For 9 crystals of space group P-6m2 that contain oxygen I computed the volume per atom, density and density of states near the Fermi level with PBEsol in SIESTA 5.4.2. The table gives the results. The mean atomic mass is not a calculated result but follows from the formula.

| crystal | mean atomic mass (u) | volume per atom (Å³) | density (g/cm³) | DOS within 0.2 eV of the Fermi level (states/eV per atom) |
|---|---|---|---|---|
| Na6SiO | 22.8 | 22.00 | 1.7 | 0.312 |
| Na6CO | 20.7 | 17.84 | 1.9 | 0.320 |
| Na6GeO | 28.3 | 22.27 | 2.1 | 0.315 |
| Na4SrCO | 29.7 | 20.44 | 2.4 | 0.298 |
| Sc2CO | 29.5 | 13.77 | 3.6 | 0.080 |
| Li2VAgO4 | 29.6 | 11.96 | 4.1 | 0.218 |
| Li2NbAgO4 | 34.8 | 12.78 | 4.5 | 0.194 |
| Li2AgSbO4 | 38.4 | 13.11 | 4.9 | 0.226 |
| Li2TaAgO4 | 45.8 | 12.76 | 6.0 | 0.188 |

The volume per atom ranges from 11.96 Å³ for Li2VAgO4 to 22.27 Å³ for Na6GeO. Broadly, the volume per atom falls as the density rises across the table, though not in every case. This does not hold for Li2AgSbO4 and Li2VAgO4. With 4.9 g/cm³ against 4.1 g/cm³, Li2AgSbO4 has the higher density, yet its volume per atom is larger: 13.11 Å³ against 11.96 Å³. Heavier atoms explain why Li2AgSbO4 is denser than Li2VAgO4. Its mean atomic mass of 38.4 u, against 29.6 u, more than makes up for its larger volume per atom. Split by whether they contain sodium, the crystals give mean volumes per atom of 20.64 Å³ (the 4 that do) and 12.88 Å³ (the rest).